Calculated change in volume per atom and distance to the site's neighbours of point defects in crystals that contain tellurium

The table lists change in volume per atom and distance to the site's neighbours for 9 point defects in crystals that contain tellurium. All values were calculated with rev-vdW-DF2 in CP2K.

| crystal | crystal structure | defect | change in volume (%) | mean distance to neighbours (Å) |
|---|---|---|---|---|
| SnSb2Te4 | R-3m | 25% P | −10.04 | 2.760 |
| Cs2Te3 | Cmc2_1 | 25% Ba | −6.57 | 3.743 |
| HfTeSe | P-6m2 | 25% Ta | −2.72 | 2.828 |
| Sn3PbTe4 | Cmmm | As-doped, cell of 32 atoms | −1.83 | 3.028 |
| PdTe2 | Pa-3 | Cl-doped, cell of 24 atoms | −0.81 | 2.871 |
| HfTe2 | CdI2 type | Se-doped, cell of 27 atoms | −0.73 | 2.685 |
| Ge2Sb2Te5 | P-3m1 | 25% Sn | −0.73 | 3.185 |
| Bi3TeSe2 | P3m1 | 8.33% Cl | 0.40 | 3.044 |
| SnPbTeSe | R3m | 25% Cl | 1.09 | 3.160 |

The change in volume per atom is largest for SnPbTeSe with 25% Cl (1.09 %) and smallest for SnSb2Te4 with 25% P (−10.04 %). The change in volume per atom varies without clear relation to the distance to the site's neighbours.